This memo reports maximum atomic spin moment, maximum shift of a host atom and outward shift of the neighbours for 6 point defects in crystals that contain tellurium. All values come from rev-vdW-DF2 calculations in VASP.

```
crystal,crystal structure,defect,max. spin moment of an atom (μB),max. shift of a host atom (Å),mean outward shift of neighbours (Å)
WMoTe3S,P3m1,"Mo-on-S antisite, cell of 24 atoms",0.0,0.183,-0.161
Mo2TeSeS2,P3m1,"Mo-on-Se antisite, cell of 24 atoms",1.6,0.060,-0.055
WMoTeS3,P3m1,"Mo-on-S antisite (site 3 of 3), cell of 24 atoms",1.6,0.068,-0.065
CrMoTe4,P-6m2,"Cr vacancy, cell of 23 atoms",2.1,0.147,0.019
CrWTe4,P-6m2,"W-on-Te antisite (next to 3 Cr), cell of 24 atoms",2.2,0.144,0.072
MnBi2Te4,R-3m,"Mn vacancy, +3% biaxial strain in the (0001) plane, cell of 27 atoms",4.0,0.220,0.081
```

Crystals with a larger outward shift of the neighbours mostly have a larger maximum atomic spin moment as well. Crystals that contain sulfur, 3 in all, average -0.094 Å in outward shift of the neighbours, against 0.057 Å for the remainder. The Mn vacancy in MnBi2Te4 has the largest outward shift of the neighbours in the table, at 0.081 Å, and the Mo-on-S antisite in WMoTe3S the smallest, at -0.161 Å.